Crystals that contain oxygen: net spin moments per atom

For 12 crystals that contain oxygen, the table gives the net spin moments per atom as calculated in the unnamed plane-wave code at the r2SCAN level. These calculations start from structures relaxed with PBEsol. Mean atomic masses need no calculation of the kind above. They are read off the chemical formula.

```
crystal             mean atomic mass (u)  net moment per atom (μB)
LaTiAl2O6 (P4/nbm)                    34                     0.100
TiTa3O8 (P2/m)                        60                     0.084
Sr2RuPbO6 (I4/m)                      58                     0.250
Nb2NiO6 (P-1)                         38                     0.222
Mn2FeAuO6 (R3)                        46                     0.100
Ta2NiO6 (P-1)                         57                     0.222
VPO4 (Cmmm)                           24                     0.000
ZnCdNi4O8 (I-4)                       39                     0.286
MgCoGeO4 (Imma)                       31                     0.000
V2O3 (Ia-3)                           30                     0.800
Sr3ZrRhO7 (I4mm)                      47                     0.096
InFeO3 (R32)                          44                     1.000
```

No clear trend links the net spin moment per atom to the mean atomic mass across these crystals. Calculations of this kind do not show whether all of these crystals can be made. Some of them exist only on paper.